Table of maximum zone-centre phonon frequency without LO shift and effective hole mass for crystals that contain aluminium

The table below lists the maximum zone-centre phonon frequency without LO shift and effective hole mass of 13 crystals that contain aluminium, calculated with PBE in VASP 6.6.1.

```
crystal     structure  max. phonon at Γ, no LO shift (cm⁻¹)  hole mass (mₑ)
Al2GaSb3         Imm2                                304.91             0.1
Al2InSb2As         Cm                                326.11             0.1
AlGaAg2Se4        I-4                                329.39             0.2
AlGaAg2S4         I-4                                410.57             0.6
Al3As2P         I-4m2                                416.05             0.3
Al5AgS8         F-43m                                453.53             1.1
Al5AsP4         I-4m2                                460.32             0.3
YAlN2            R-3m                                609.25             0.4
InAlN2         Pmn2_1                                703.78             0.4
ScAlIn2N4        P4mm                                723.62             0.7
AlInO3       P6_3/mmc                                738.13             1.5
LaScAl2O6       I-42m                                745.66             1.1
Al3Ga2InN6       P3m1                                797.12             0.7
```

There is a general tendency for the maximum zone-centre phonon frequency without LO shift to be higher when the effective hole mass is larger. The tendency does not hold for AlGaAg2S4 and Al5AsP4: AlGaAg2S4 has the larger effective hole mass of the two, 0.6 mₑ against 0.3 mₑ, but its maximum zone-centre phonon frequency without LO shift, 410.57 cm⁻¹, is lower than that of Al5AsP4, 460.32 cm⁻¹.

The comparison of Al5AgS8 with InAlN2 also runs against the tendency. With an effective hole mass of 1.1 mₑ, compared with 0.4 mₑ for InAlN2, Al5AgS8 has the larger effective hole mass of the two, but its maximum zone-centre phonon frequency without LO shift is lower: 453.53 cm⁻¹ against 703.78 cm⁻¹. A mean effective hole mass of 0.2 mₑ is found for the 3 crystals that contain arsenic, against 0.7 mₑ for all others in the table.